Band gaps for a set of crystals of space group P6_3mc

For 7 crystals of space group P6_3mc, the band gaps were calculated with LDA. The calculations were run in SIESTA 5.4.2, and the results are collected in the table below. The crystal structures had been relaxed with r2SCAN+D3(BJ) before these calculations. The column of mean atomic masses is derived from the formula, not from the calculations.

| crystal | mean atomic mass (u) | band gap (eV) |
|---|---|---|
| BiTeCl | 124.01 | 1.12 |
| SnS2 | 60.94 | 1.05 |
| ZrS2 | 51.78 | 0.84 |
| GaSe | 74.35 | 0.78 |
| In2SbI | 119.58 | 0.53 |
| TaSe2 | 112.96 | 0.00 |
| MoN | 54.98 | 0.00 |

The mean atomic mass and the band gap appear to vary independently of each other within this set.